**Calculated mean nearest-neighbour distance, elastic constant C11 and maximum zone-centre phonon frequency without LO shift of crystals of four elements**

For 8 crystals of four elements we calculated the mean nearest-neighbour distance, elastic constant C11 and maximum zone-centre phonon frequency without LO shift with MACE-MPA-0, using MACE 0.3.16. The results are collected in the table below.

| crystal | mean nearest-neighbour distance (Å) | C11 (GPa) | max. phonon at Γ, no LO shift (cm⁻¹) |
|---|---|---|---|
| ScGaInAs3 (I4mm) | 2.6696 | 117.1 | 239.18 |
| Cs2Zn3TeN2 (P6/mmm) | 2.4661 | 69.3 | 636.45 |
| AlB2Sb2As (P3m1) | 2.2427 | 162.6 | 458.25 |
| SrZnAl2As (P3m1) | 2.6519 | 59.7 | 267.09 |
| HfTi6C2N5 (R3m) | 2.1348 | 489.5 | 678.73 |
| Ti2CoNiO6 (R3) | 1.9175 | 305.4 | 673.14 |
| Ga4BSb2As3 (R3m) | 2.4366 | 108.7 | 449.13 |
| Al4AsP2N (R3m) | 2.2191 | 134.6 | 661.36 |

HfTi6C2N5 shows the highest elastic constant C11 (489.5 GPa) and SrZnAl2As the lowest (59.7 GPa). Crystals with a higher elastic constant C11 generally have a smaller mean nearest-neighbour distance. ScGaInAs3 and Cs2Zn3TeN2 depart from this pattern: with 117.1 GPa against 69.3 GPa, ScGaInAs3 has the higher elastic constant C11, yet its mean nearest-neighbour distance of 2.6696 Å is larger than the 2.4661 Å found for Cs2Zn3TeN2. Crystals that contain arsenic, of which there are 5, show a mean elastic constant C11 of 116.5 GPa, against 288.1 GPa for the rest of the table.